Below are 7 sheets that contain iodine with their mean nearest-neighbour distance and layer spacing, each calculated with SevenNet-0+D3(BJ) using SevenNet 0.13.0.

```json
[
  {"crystal": "Zn2PI", "form": "3 layers", "mean nearest-neighbour distance (Å)": 2.415, "layer spacing (Å)": 7.24},
  {"crystal": "HfIN", "form": "2 layers", "mean nearest-neighbour distance (Å)": 2.445, "layer spacing (Å)": 10.40},
  {"crystal": "ZnI2", "form": "2 layers", "mean nearest-neighbour distance (Å)": 2.633, "layer spacing (Å)": 6.27},
  {"crystal": "SrIF", "form": "2 layers", "mean nearest-neighbour distance (Å)": 2.816, "layer spacing (Å)": 8.92},
  {"crystal": "CdI2", "form": "3 layers", "mean nearest-neighbour distance (Å)": 3.003, "layer spacing (Å)": 6.86},
  {"crystal": "SbI3", "form": "2 layers", "mean nearest-neighbour distance (Å)": 3.030, "layer spacing (Å)": 6.95},
  {"crystal": "LaYGeI2", "form": "2 layers", "mean nearest-neighbour distance (Å)": 3.054, "layer spacing (Å)": 11.12}
]
```

Knowing the layer spacing of a crystal in this table says little about its mean nearest-neighbour distance.